Fermi velocity and density of states near the Fermi level of 11 crystals of two elements, from LDA calculations in FLEUR. Structures were relaxed beforehand with r2SCAN. Mean atomic mass: from the formula, not from the calculations.

\begin{tabular}{lrrrr}
\hline
crystal & structure & mean Fermi velocity (×10⁵ m/s) & mean atomic mass (u) & DOS within 0.2 eV of the Fermi level (states/eV per atom) \\
\hline
VPt & Pmma & 3.136 & 123.0 & 0.99 \\
OsO3 & ReO3 type & 7.000 & 59.6 & 0.38 \\
MnTe & zinc blende & 1.661 & 91.3 & 0.73 \\
Rh2Sb & antifluorite & 6.963 & 109.2 & 0.42 \\
TaC & rock salt & 9.545 & 96.5 & 0.31 \\
YHg2 & P6/mmm & 5.797 & 163.4 & 0.64 \\
NiSi2 & fluorite & 6.732 & 38.3 & 0.30 \\
RhIr & R-3m & 6.073 & 147.6 & 1.15 \\
Na3N & ReO3 type & 1.282 & 20.7 & 0.68 \\
YSe & zinc blende & 5.066 & 83.9 & 0.63 \\
Fe3As & Cu3Au type & 2.274 & 60.6 & 1.36 \\
\hline
\end{tabular}

Density of states near the Fermi level tends to fall as Fermi velocity rises in this table. An exception is RhIr: its Fermi velocity is higher than that of Na3N (6.073 ×10⁵ m/s against 1.282 ×10⁵ m/s), yet its density of states near the Fermi level is higher (1.15 states/eV per atom against 0.68 states/eV per atom).